Calculated density of states near the Fermi level, formation energy, volume per atom and density of crystals that contain sulfur

For 13 crystals that contain sulfur, we calculated the density of states near the Fermi level, formation energy, volume per atom and density with rev-vdW-DF2 in VASP, and the results are collected in the table below.

```json
[
  {"crystal": "Au2Rh2CS", "structure": "P4mm", "DOS within 0.2 eV of the Fermi level (states/eV per atom)": 0.398, "formation energy (eV/atom)": 0.66, "volume per atom (Å³)": 15.90, "density (g/cm³)": 11.2},
  {"crystal": "CoMoSe2S2", "structure": "Cm", "DOS within 0.2 eV of the Fermi level (states/eV per atom)": 0.692, "formation energy (eV/atom)": -0.48, "volume per atom (Å³)": 18.15, "density (g/cm³)": 5.7},
  {"crystal": "GeS2", "structure": "P6_3/mmc", "DOS within 0.2 eV of the Fermi level (states/eV per atom)": 0.405, "formation energy (eV/atom)": -0.02, "volume per atom (Å³)": 18.55, "density (g/cm³)": 4.1},
  {"crystal": "GePbCS", "structure": "P3m1", "DOS within 0.2 eV of the Fermi level (states/eV per atom)": 0.498, "formation energy (eV/atom)": 0.40, "volume per atom (Å³)": 19.00, "density (g/cm³)": 7.1},
  {"crystal": "NbMoSeS3", "structure": "P3m1", "DOS within 0.2 eV of the Fermi level (states/eV per atom)": 0.467, "formation energy (eV/atom)": -1.03, "volume per atom (Å³)": 19.14, "density (g/cm³)": 5.3},
  {"crystal": "TiW2Se3S3", "structure": "P3m1", "DOS within 0.2 eV of the Fermi level (states/eV per atom)": 0.352, "formation energy (eV/atom)": -0.75, "volume per atom (Å³)": 19.34, "density (g/cm³)": 7.1},
  {"crystal": "TaReSe2S2", "structure": "P3m1", "DOS within 0.2 eV of the Fermi level (states/eV per atom)": 0.761, "formation energy (eV/atom)": -0.64, "volume per atom (Å³)": 19.72, "density (g/cm³)": 8.3},
  {"crystal": "Pt3Se4S2", "structure": "C2/m", "DOS within 0.2 eV of the Fermi level (states/eV per atom)": 0.163, "formation energy (eV/atom)": -0.40, "volume per atom (Å³)": 20.11, "density (g/cm³)": 8.9},
  {"crystal": "ZrHfTaS6", "structure": "Cm", "DOS within 0.2 eV of the Fermi level (states/eV per atom)": 0.320, "formation energy (eV/atom)": -1.52, "volume per atom (Å³)": 20.98, "density (g/cm³)": 5.7},
  {"crystal": "Pt3TeSe4S", "structure": "Cm", "DOS within 0.2 eV of the Fermi level (states/eV per atom)": 0.222, "formation energy (eV/atom)": -0.38, "volume per atom (Å³)": 21.30, "density (g/cm³)": 9.2},
  {"crystal": "TaMoTe2S2", "structure": "P3m1", "DOS within 0.2 eV of the Fermi level (states/eV per atom)": 0.589, "formation energy (eV/atom)": -0.64, "volume per atom (Å³)": 22.07, "density (g/cm³)": 7.5},
  {"crystal": "Ge2BiSbS5", "structure": "R3m", "DOS within 0.2 eV of the Fermi level (states/eV per atom)": 0.139, "formation energy (eV/atom)": -0.35, "volume per atom (Å³)": 23.39, "density (g/cm³)": 5.0},
  {"crystal": "TaSn2Se4S2", "structure": "P3m1", "DOS within 0.2 eV of the Fermi level (states/eV per atom)": 0.297, "formation energy (eV/atom)": -0.52, "volume per atom (Å³)": 23.82, "density (g/cm³)": 6.2}
]
```

Among the crystals listed, the highest density is found for Au2Rh2CS, at 11.2 g/cm³, while GeS2 has the lowest, at 4.1 g/cm³. Comparing the formation energy with the density across the table reveals no clear trend. Of the crystals in the table, 3 contain germanium. Their mean density is 5.4 g/cm³, whereas that of the others is 7.5 g/cm³.